This page collects calculated density of states near the Fermi level, surface energy and work function for 7 films with (110) faces that contain antimony. The calculations used PBEsol as implemented in the unnamed code.

```
crystal         crystal structure    film  DOS within 0.2 eV of the Fermi level (states/eV per atom)  surface energy (J/m²)  work function (eV)
MnRhSb(110)          half-Heusler   8.5 Å                                                      0.752                    1.4               4.555
DyNiSb(110)          half-Heusler   4.4 Å                                                      2.515                    1.2               3.189
MnCoSb4(110)                 P2/m  11.4 Å                                                      0.576                    0.9               4.529
BaZnPdSb2(110)             P4/nmm   7.1 Å                                                      0.496                    0.7               3.853
SrCu2Sb2(110)              P4/nmm   4.5 Å                                                      0.400                    0.7               3.894
InAu3Sb2(110)              I4/mmm   5.6 Å                                                      0.628                    0.5               4.551
Sr3Zn4Sb4(110)               Immm  13.1 Å                                                      0.354                    0.4               3.074
```

The surface energy and the density of states near the Fermi level tend to rise together: where the surface energy is higher, the density of states near the Fermi level is usually higher. BaZnPdSb2(110) goes against this tendency. Its surface energy is higher than that of InAu3Sb2(110) (0.7 J/m² against 0.5 J/m²), yet its density of states near the Fermi level is lower (0.496 states/eV per atom against 0.628 states/eV per atom).